# Films with (010) faces: calculated surface energy and mean nearest-neighbour distance

This table collects the surface energy and mean nearest-neighbour distance of 10 films with (010) faces. Each value was calculated in UPET with PET-OMat-S.

| crystal | crystal structure | film | surface energy (J/m²) | mean nearest-neighbour distance (Å) |
|---|---|---|---|---|
| Nb2Cr2CN(010) | P2_1/m | 4.6 Å | 2.7 | 1.9994 |
| ZrHfTiN3(010) | Imm2 | 4.4 Å | 1.2 | 2.1457 |
| MnCoP(010) | Pnma | 3.4 Å | 2.1 | 2.2913 |
| TiCo2MoSi2(010) | Pmc2_1 | 13.8 Å | 2.7 | 2.3644 |
| Fe2CoPt(010) | Immm | 4.3 Å | 1.9 | 2.4645 |
| Fe2Ni(010) | Immm | 8.4 Å | 2.4 | 2.4699 |
| TiTaSi4(010) | Amm2 | 3.5 Å | 1.9 | 2.4810 |
| Ni2AgAu(010) | C2/m | 8.3 Å | 1.2 | 2.5440 |
| Al3Cu(010) | C2/m | 5.6 Å | 1.0 | 2.5981 |
| InSb(010) | Pmmn | 12.0 Å | 0.2 | 3.0327 |

The mean nearest-neighbour distance ranges from 1.9994 Å for Nb2Cr2CN(010) to 3.0327 Å for InSb(010). A crystal with a higher surface energy usually has a smaller mean nearest-neighbour distance, with some exceptions. The comparison of Fe2Ni(010) with ZrHfTiN3(010) departs from the trend: the surface energy is 2.4 J/m² for Fe2Ni(010) and 1.2 J/m² for ZrHfTiN3(010), but the mean nearest-neighbour distance is 2.4699 Å and 2.1457 Å, so Fe2Ni(010) has the larger value.